Logged here are 17 crystals that contain indium with their volume per atom and effective electron mass, computed at the r2SCAN+D3(BJ) level using VASP.

| crystal | volume per atom (Å³) | electron mass (mₑ) |
|---|---|---|
| AlGa2InO6 (Cm) | 10.91 | 0.274 |
| In2Ge4O11 (P-1) | 15.63 | 0.327 |
| GaInS3 (Cmc2_1) | 22.23 | 0.244 |
| Al3In2As5 (R3m) | 24.65 | 0.092 |
| GaIn3S4 (Cm) | 25.14 | 0.189 |
| GaIn2As2P (I-4m2) | 25.24 | 0.044 |
| In4SeS3 (P-6m2) | 27.24 | 0.168 |
| GaIn3Se3S (P3m1) | 27.43 | 0.135 |
| Ga3In5Se8 (P3m1) | 27.59 | 0.131 |
| Ga6In2Te3Se5 (P3m1) | 27.96 | 0.132 |
| GaIn3Se4 (P3m1) | 28.26 | 0.123 |
| AlIn7Se8 (Cm) | 29.03 | 0.136 |
| InSbS (C2/m) | 29.51 | 0.197 |
| Ga5InTe6 (Cm) | 31.29 | 0.251 |
| InGeTe3 (R-3) | 31.81 | 0.105 |
| Ga3In5Te8 (P3m1) | 33.79 | 0.279 |
| InTe (P-6m2) | 35.95 | 0.099 |

- As far as this table goes, knowing the effective electron mass of a crystal tells one little about its volume per atom.
- AlGa2InO6 and Ga3In5Te8 have almost the same effective electron mass (0.274 mₑ and 0.279 mₑ), yet their values of volume per atom differ clearly: 10.91 Å³ against 33.79 Å³.
- Averaged over the 5 crystals that contain tellurium, the volume per atom is 32.16 Å³. For the remainder the average is 24.41 Å³.